For 14 point defects in crystals that contain oxygen, substitution energy and maximum gap near the Fermi level were calculated with PBE, using VASP. The results are collected below.

| crystal | crystal structure | defect | substitution energy (eV) | max. gap near the Fermi level (eV) |
|---|---|---|---|---|
| Ta2O5 | Cmmm | Zr-doped, cell of 28 atoms | 0.7 | 2.334 |
| SiO2 | P1 | B-doped, cell of 24 atoms | 4.0 | 5.319 |
| Mg2Zn3CdO6 | P3m1 | H-doped, cell of 36 atoms | 4.8 | 0.494 |
| Zn2SiSnO6 | R3 | Ga-doped, cell of 40 atoms | 0.7 | 1.866 |
| AlIn3O6 | R3 | Si-doped, cell of 40 atoms | 1.7 | 1.351 |
| BaCaTi2O6 | Pmm2 | Pb-doped, cell of 40 atoms | 4.0 | 2.056 |
| MgZnO2 | P3m1 | Al-doped, cell of 32 atoms | -2.4 | 1.444 |
| Zn2Al3GaO8 | R-3m | Mg-doped, cell of 28 atoms | -2.6 | 3.570 |
| MgGa2O4 | spinel | In-doped, cell of 28 atoms | 1.2 | 2.699 |
| Na2TaNbO6 | R3 | N-doped, cell of 30 atoms | 5.1 | 1.589 |
| LiMnCoO4 | Imma | Fe-doped, cell of 28 atoms | 1.7 | 0.209 |
| NaLiNb2O6 | R3 | Sn-doped, cell of 40 atoms | 6.3 | 3.221 |
| Ga2O3 | R-3c | In-doped, cell of 40 atoms | 1.1 | 2.171 |
| CsBe2BO3F2 | R32 | Si-doped, cell of 36 atoms | 2.1 | 2.396 |

The substitution energy ranges from -2.6 eV for Mg-doped Zn2Al3GaO8 to 6.3 eV for Sn-doped NaLiNb2O6. The table shows no clear relation between maximum gap near the Fermi level and substitution energy.